Crystals of space group I-4: calculated minimum optical phonon frequency, maximum zone-centre phonon frequency without LO shift and band gap

The values below are minimum optical phonon frequency, maximum zone-centre phonon frequency without LO shift and band gap of 13 crystals of space group I-4, computed with PBEsol as implemented in VASP.

| crystal | min. optical phonon at Γ (cm⁻¹) | max. phonon at Γ, no LO shift (cm⁻¹) | band gap (eV) |
|---|---|---|---|
| GaInHgTe4 | 39.5 | 211.0 | 0.589 |
| Ga2CdSe4 | 63.6 | 253.4 | 1.358 |
| ZrSnS4 | 59.1 | 368.0 | 1.357 |
| HfZnCu2S4 | 63.8 | 372.1 | 1.282 |
| BeCd4Se5 | 50.6 | 455.6 | 0.955 |
| HfSnSe4 | 39.9 | 236.1 | 0.848 |
| Zn4BeSe5 | 79.6 | 473.8 | 1.730 |
| GaAuSiSe4 | 33.7 | 405.2 | 1.065 |
| Tl2CuAgTe4 | 32.9 | 173.9 | 0.000 |
| SiPbO4 | 118.0 | 891.4 | 1.847 |
| LiSiBSe4 | 73.2 | 591.7 | 2.555 |
| Mg2SiGeN4 | 265.6 | 806.8 | 3.395 |
| MgGaInTe4 | 50.1 | 250.7 | 1.185 |

The largest band gap in the table belongs to Mg2SiGeN4 (3.395 eV), the smallest to Tl2CuAgTe4 (0.000 eV). Where the minimum optical phonon frequency is higher, the band gap is usually larger too. Against this tendency, HfSnSe4 combines a higher minimum optical phonon frequency than GaAuSiSe4 (39.9 cm⁻¹ against 33.7 cm⁻¹) with a band gap that is smaller (0.848 eV against 1.065 eV).